The effective electron mass and elastic constant C12 of crystals that contain oxygen from calculation

Here we turn to 7 crystals that contain oxygen. Their effective electron mass and elastic constant C12, as listed in the table, come from calculations with PBE+D3(BJ) performed in CP2K.

| crystal | electron mass (mₑ) | C12 (GPa) |
|---|---|---|
| GaPO4 (I-4) | 0.562 | −5 |
| CsBiO2 (R-3m) | 0.317 | 44 |
| TlSbO2 (P4mm) | 0.301 | 76 |
| LiAsO2 (R-3m) | 0.391 | 76 |
| ZnSnO3 (R32) | 0.161 | 136 |
| SnO2 (rutile) | 0.146 | 148 |
| Al2GaInO6 (R3) | 0.303 | 153 |

Broadly speaking, effective electron mass and elastic constant C12 move in opposite directions: the crystals whose effective electron mass is larger mostly show a lower elastic constant C12. A comparison of Al2GaInO6 with ZnSnO3 runs the other way. With 0.303 mₑ against 0.161 mₑ, the effective electron mass of Al2GaInO6 is larger, while its elastic constant C12, 153 GPa against 136 GPa, is higher. Similar as they are in effective electron mass (0.301 mₑ for TlSbO2, 0.303 mₑ for Al2GaInO6), these two crystals are far apart in elastic constant C12 (76 GPa and 153 GPa). No crystal in the table exceeds GaPO4 in effective electron mass (0.562 mₑ), and none falls below SnO2 (0.146 mₑ).